### Calculated maximum gap near the Fermi level and distance to the site's neighbours for arsenic-doped crystals

Here we look at 16 arsenic-doped crystals. Their maximum gap near the Fermi level and distance to the site's neighbours were calculated with PBEsol in GPAW and are given in the table.

```
crystal,crystal structure,defect,max. gap near the Fermi level (eV),mean distance to neighbours (Å)
MgIn2S4,spinel,"As-doped, cell of 28 atoms",0.941,2.67
ZnGeP2,I-42d,"As-doped, cell of 32 atoms",1.053,2.42
WTe2,–,"As-doped, sheet, cell of 36 atoms",1.158,2.56
Si,diamond,"As-doped, cell of 32 atoms",0.363,2.42
Si9Ge5,R3m,"As-doped, cell of 42 atoms",0.392,2.43
Si3Ge,P-4m2,"As-doped, cell of 32 atoms",0.278,2.43
AlP,zinc blende,"As-doped, cell of 32 atoms",1.372,2.44
YPO4,I4_1/amd,"As-doped, cell of 36 atoms",4.544,1.70
GeSn3O8,Immm,"As-doped, cell of 24 atoms",0.271,2.23
Si11Ge,Pmm2,"As-doped, cell of 24 atoms",0.291,2.43
CaCd2P2,P-3m1,"As-doped, cell of 30 atoms",0.818,2.82
Si2Ge3,Cm,"As-doped, cell of 30 atoms",0.380,2.47
SiGe2,Imma,"As-doped, cell of 30 atoms",0.376,2.49
PtSe2,–,"As-doped, sheet, cell of 36 atoms",0.963,2.45
Na2Ge2Se5,Cmcm,"As-doped, cell of 36 atoms",0.582,2.35
Se,P3_221,"As-doped, cell of 27 atoms",0.204,2.51
```

As-doped CaCd2P2 has the largest distance to the site's neighbours here, 2.82 Å, while As-doped YPO4 has the smallest distance to the site's neighbours, 1.70 Å. We see no clear link between the maximum gap near the Fermi level and the distance to the site's neighbours among these crystals.